Densities across crystals of space group P4/mmm that contain iodine

This page collects 14 crystals of space group P4/mmm that contain iodine together with their densities, which we calculated with PBE using VASP 6.6.1. The mean atomic mass in the table was not calculated but simply worked out from each formula.

| crystal | density (g/cm³) | mean atomic mass (u) |
|---|---|---|
| KBe4I | 2.9 | 33.7 |
| Li2ICl | 3.2 | 44.1 |
| ScGaSI2 | 4.5 | 80.1 |
| As3I | 6.5 | 87.9 |
| MgI2 | 3.6 | 92.7 |
| NbSe2I | 6.5 | 94.4 |
| SmZn3I2 | 5.3 | 100.0 |
| CaI3 | 3.3 | 105.2 |
| CaYI4 | 4.7 | 106.1 |
| Ta2SiI2 | 8.1 | 128.8 |
| YTaI6 | 4.3 | 128.9 |
| YTaTe2I | 5.5 | 130.4 |
| Hf2NbI | 10.1 | 144.2 |
| PrW2I2 | 9.6 | 152.5 |

- Crystals with a higher mean atomic mass mostly have a higher density as well, although the trend is not strict.
- One exception to this is YTaI6, which has a higher mean atomic mass than As3I (128.9 u against 87.9 u), yet its density of 4.3 g/cm³ is lower than the 6.5 g/cm³ of As3I.
- Although the atoms of YTaI6 are heavier, it is the less dense of the two because they take up more room, with a volume per atom of 49.2 Å³ against 22.4 Å³ for As3I. Since density is the mean atomic mass divided by the volume per atom, this explains the difference.
- Hf2NbI shows the highest density in this set, 10.1 g/cm³, and KBe4I the lowest, 2.9 g/cm³.
- MgI2 and NbSe2I match closely in mean atomic mass (92.7 u versus 94.4 u) but are well apart in density, where MgI2 has 3.6 g/cm³ and NbSe2I has 6.5 g/cm³.

It is worth remembering that PBE usually overestimates volumes slightly, and the densities are correspondingly slightly too low.